Listed below are 10 crystals of space group Cmmm with their Debye temperature and mean nearest-neighbour distance. All values were calculated with PET-OMAD-S, using UPET.

```
crystal        elastic Debye temperature (K)  mean nearest-neighbour distance (Å)
Hf4TiTaNb2Si8                          304.9                               2.6063
Al3Ag                                  330.9                               2.8417
W2MoS9                                 334.2                               2.3222
VMo                                    370.7                               2.5936
Al3Rh2Ir                               453.6                               2.5699
Ti4Al3In                               464.6                               2.7843
ZrHf2NbN4                              529.6                               2.2363
ScZrCo4Si4                             567.7                               2.3496
Zr4C3O                                 627.5                               2.2970
WSi3O8                                 810.3                               1.8092
```

Broadly, as the mean nearest-neighbour distance rises here, the Debye temperature falls. Ti4Al3In and W2MoS9 are an exception. The mean nearest-neighbour distance of Ti4Al3In, 2.7843 Å, exceeds that of W2MoS9, 2.3222 Å, yet the Debye temperature of Ti4Al3In is higher: 464.6 K against 334.2 K. The mean nearest-neighbour distance hardly differs between W2MoS9 and ScZrCo4Si4, 2.3222 Å and 2.3496 Å. Their Debye temperature does: 334.2 K and 567.7 K.